Calculated Fermi velocity and volume per atom of crystals that contain titanium

The table lists 15 crystals that contain titanium with their Fermi velocity and volume per atom. We calculate all values with RPBE in SIESTA.

\begin{tabular}{lrrr}
\hline
crystal & structure & mean Fermi velocity (×10⁵ m/s) & volume per atom (Å³) \\
\hline
TiNbN2 & P4/mmm & 7.88 & 10.467 \\
HfTiCN & P4/mmm & 6.31 & 11.419 \\
TiMoN & P3m1 & 4.63 & 12.518 \\
TiTaSi2 & Cmmm & 4.59 & 15.671 \\
TiTaAl2 & I4/mmm & 4.29 & 16.688 \\
TiAl2W & I4/mmm & 4.17 & 15.885 \\
TiNbMo2 & Imm2 & 4.11 & 16.801 \\
Ti2O & CdI2 type & 3.79 & 12.650 \\
TiCu2W & Pmm2 & 3.71 & 14.734 \\
TiTaCu2 & Pmm2 & 3.47 & 15.400 \\
TiCuRuW & P4mm & 3.14 & 14.793 \\
ZrTiNi2 & Heusler & 3.05 & 15.280 \\
TiAlNi2 & Heusler & 2.96 & 13.018 \\
TiNi2Pt & Heusler & 2.60 & 13.462 \\
TiWC & P3m1 & 2.13 & 12.834 \\
\hline
\end{tabular}

The Fermi velocity neither rises nor falls in any clear way with the volume per atom here. At the top of the volume per atom scale stands TiNbMo2, with 16.801 Å³. At the bottom stands TiNbN2, with 10.467 Å³.